The table below collects the mean nearest-neighbour distance and surface energy of 6 films with (010) faces that contain nitrogen, all of them calculated with MACE-MPA-0+D3(BJ) in MACE 0.3.16.

```json
[
  {"crystal": "Ga2InN3(010)", "crystal structure": "Cm", "film": "5.0 Å", "mean nearest-neighbour distance (Å)": 1.9248, "surface energy (J/m²)": 1.79},
  {"crystal": "Zn2NCl(010)", "crystal structure": "Pna2_1", "film": "7.3 Å", "mean nearest-neighbour distance (Å)": 1.9956, "surface energy (J/m²)": 0.90},
  {"crystal": "GaInN2(010)", "crystal structure": "Pmc2_1", "film": "11.7 Å", "mean nearest-neighbour distance (Å)": 1.9917, "surface energy (J/m²)": 1.67},
  {"crystal": "YScInN3(010)", "crystal structure": "Imm2", "film": "9.4 Å", "mean nearest-neighbour distance (Å)": 2.2677, "surface energy (J/m²)": 1.42},
  {"crystal": "LuSc2N3(010)", "crystal structure": "Immm", "film": "4.6 Å", "mean nearest-neighbour distance (Å)": 2.1570, "surface energy (J/m²)": 1.56},
  {"crystal": "NaNO2(010)", "crystal structure": "Imm2", "film": "10.8 Å", "mean nearest-neighbour distance (Å)": 1.5446, "surface energy (J/m²)": 0.55}
]
```

Among these crystals the surface energy is highest for Ga2InN3(010), at 1.79 J/m², and lowest for NaNO2(010), at 0.55 J/m². As far as this set of crystals is concerned, the surface energy gives no clear indication of the mean nearest-neighbour distance. Averaged over the 3 crystals that contain indium, the surface energy comes to 1.63 J/m², compared with 1.00 J/m² for the remainder.